Here we look at 10 crystals of space group R3m. Their maximum zone-centre phonon frequency without LO shift, minimum optical phonon frequency and density were calculated with PET-MAD-S 1.6+D3(BJ) in UPET and are given in the table.

| crystal | max. phonon at Γ, no LO shift (cm⁻¹) | min. optical phonon at Γ (cm⁻¹) | density (g/cm³) |
|---|---|---|---|
| Hg5Se2S3 | 275 | 16.06 | 7.7 |
| Cd7Se2S5 | 302 | 19.29 | 5.1 |
| CdHgTeSe | 163 | 23.79 | 6.8 |
| Ga6InAs7 | 280 | 31.28 | 5.4 |
| Zn5Te3Se2 | 231 | 33.74 | 5.6 |
| In2AsP | 304 | 45.92 | 5.2 |
| Zn2PI | 367 | 53.09 | 4.8 |
| AlGaSbAs | 334 | 58.11 | 4.8 |
| KGaTeS | 474 | 71.34 | 3.3 |
| Al2O3 | 875 | 233.17 | 3.8 |

The density spans from 3.3 g/cm³ for KGaTeS to 7.7 g/cm³ for Hg5Se2S3. As a rule of thumb for this table, the maximum zone-centre phonon frequency without LO shift is lower in crystals whose density is higher. The tendency does not hold everywhere. Compare Hg5Se2S3 and CdHgTeSe: the density is 7.7 g/cm³ for Hg5Se2S3 and 6.8 g/cm³ for CdHgTeSe, while the maximum zone-centre phonon frequency without LO shift is 275 cm⁻¹ for Hg5Se2S3 and 163 cm⁻¹ for CdHgTeSe, so the maximum zone-centre phonon frequency without LO shift of Hg5Se2S3 is higher. The 4 crystals that contain selenium have a mean density of 6.3 g/cm³, the others one of 4.5 g/cm³.